The following table gives calculated values for 6 crystals of three elements: the effective hole mass and minimum direct gap, obtained with vdW-DF3-opt1 in Quantum ESPRESSO.

| crystal | structure | hole mass (mₑ) | minimum direct gap (eV) |
|---|---|---|---|
| MgZrN2 | P3m1 | 0.56 | 2.929 |
| ZrZnN2 | P3m1 | 0.46 | 2.643 |
| Cs2PtCl6 | Fm-3m | 3.12 | 1.732 |
| ZrCdN2 | P3m1 | 0.42 | 1.258 |
| Al3GaOs2 | C2 | 0.18 | 0.903 |
| TiAl2Ru | F-43m | 0.59 | 0.441 |

In this table, the effective hole mass and the minimum direct gap show no clear relation to each other. The minimum direct gap ranges from 0.441 eV for TiAl2Ru to 2.929 eV for MgZrN2.